The table lists 13 point defects in crystals that contain carbon with their maximum shift of a host atom and outward shift of the neighbours. All values were calculated with PET-OMat-S in UPET 0.3.1.

| crystal | crystal structure | defect | max. shift of a host atom (Å) | mean outward shift of neighbours (Å) |
|---|---|---|---|---|
| Nb4CN3 | P-3m1 | N vacancy (site 2 of 2), cell of 31 atoms | 0.049 | -0.01 |
| Si5GeC4 | Cm | C vacancy (site 3 of 4), cell of 29 atoms | 0.593 | -0.14 |
| ZrTaC2 | P4/mmm | Zr vacancy, cell of 31 atoms | 0.050 | 0.02 |
| Si3C5 | P-43m | C vacancy (next to 1 C), cell of 31 atoms | 0.399 | 0.40 |
| Ti2CN | R-3m | C-on-N antisite, +1.5% biaxial strain in the (0001) plane, cell of 28 atoms | 0.011 | -0.01 |
| Si2Ge3C | P3m1 | C vacancy, cell of 23 atoms | 1.355 | -0.24 |
| Si5C3 | P-43m | Si-on-C antisite, cell of 32 atoms | 0.316 | 0.31 |
| C | diamond | C vacancy, cell of 31 atoms | 0.121 | 0.12 |
| Si5Ge2C3 | Imm2 | Si vacancy (site 2 of 3), cell of 29 atoms | 1.974 | 0.06 |
| TiW2CN2 | P-6m2 | C-on-N antisite, cell of 24 atoms | 0.012 | 0.00 |
| Al4C3 | R-3m | C vacancy (5-fold site), cell of 27 atoms | 0.145 | 0.02 |
| ZrNbCN | R3m | Nb vacancy, cell of 27 atoms | 0.123 | 0.08 |
| TiSi3C4 | R3m | C vacancy (site 1 of 4), cell of 31 atoms | 0.169 | 0.01 |

The largest maximum shift of a host atom belongs to the Si vacancy in Si5Ge2C3, with 1.974 Å. The smallest maximum shift of a host atom belongs to the C-on-N antisite in Ti2CN, with 0.011 Å. There is no clear link between maximum shift of a host atom and outward shift of the neighbours in this table. Take the averages. The 3 crystals that contain germanium come to 1.307 Å in maximum shift of a host atom, and the rest to 0.140 Å.